### Computed longitudinal speed of sound and Poisson's ratio of crystals of two elements

We calculated the longitudinal speed of sound and Poisson's ratio of 17 crystals of two elements. The method was PET-MAD-S 1.6+D3(BJ), and the program was UPET 0.3.1. The results fill the table below.

| crystal | longitudinal speed of sound (km/s) | Poisson's ratio |
|---|---|---|
| ZnO (zinc blende) | 5.894 | 0.382 |
| ScN (P6_3/mmc) | 8.194 | 0.316 |
| TiO2 (Pa-3) | 9.536 | 0.309 |
| Zr3N4 (Fd-3m) | 7.754 | 0.308 |
| ZnTe (R3m) | 3.773 | 0.291 |
| GaN (wurtzite) | 7.415 | 0.260 |
| HgTe (P3_221) | 2.086 | 0.253 |
| InS (Pnnm) | 3.522 | 0.242 |
| SrTe (rock salt) | 3.718 | 0.240 |
| SrO (rock salt) | 5.877 | 0.231 |
| MgS (rock salt) | 7.770 | 0.222 |
| CaSe (rock salt) | 5.089 | 0.221 |
| SrSe (rock salt) | 4.390 | 0.220 |
| RuAs2 (Pnnm) | 6.047 | 0.183 |
| RuP2 (Pnnm) | 7.141 | 0.163 |
| TaN (I4_1md) | 6.316 | 0.161 |
| OsP2 (Pnnm) | 6.553 | 0.129 |

The longitudinal speed of sound and the Poisson's ratio vary here without a clear connection.